The table below lists the Poisson's ratio and longitudinal speed of sound of 6 crystals that contain tellurium, calculated with PET-OMAD-S in UPET. The column of mean atomic mass derives from the chemical formula rather than from the calculations.

| crystal | Poisson's ratio | longitudinal speed of sound (km/s) | mean atomic mass (u) |
|---|---|---|---|
| Ba2ZnTeO6 (Fm-3m) | 0.2863 | 5.54 | 56.4 |
| GaInTe2 (P4/mmm) | 0.3314 | 3.32 | 109.9 |
| ZnBeHgTe3 (P3m1) | 0.3328 | 3.31 | 109.6 |
| InTe (Immm) | 0.3045 | 3.31 | 121.2 |
| ZnHg3Te2S2 (Cm) | 0.3625 | 3.08 | 123.3 |
| Hg5Te2Se2S (R3m) | 0.3752 | 2.79 | 144.8 |

The longitudinal speed of sound ranges from 2.79 km/s for Hg5Te2Se2S to 5.54 km/s for Ba2ZnTeO6. Where the longitudinal speed of sound is higher, the mean atomic mass is in most cases lower. This does not hold for GaInTe2 and ZnBeHgTe3. The longitudinal speed of sound of GaInTe2 is higher (3.32 km/s against 3.31 km/s), while its mean atomic mass is higher (109.9 u against 109.6 u). Averaged over the 3 crystals that contain mercury, the longitudinal speed of sound is 3.06 km/s, compared with 4.06 km/s for the rest.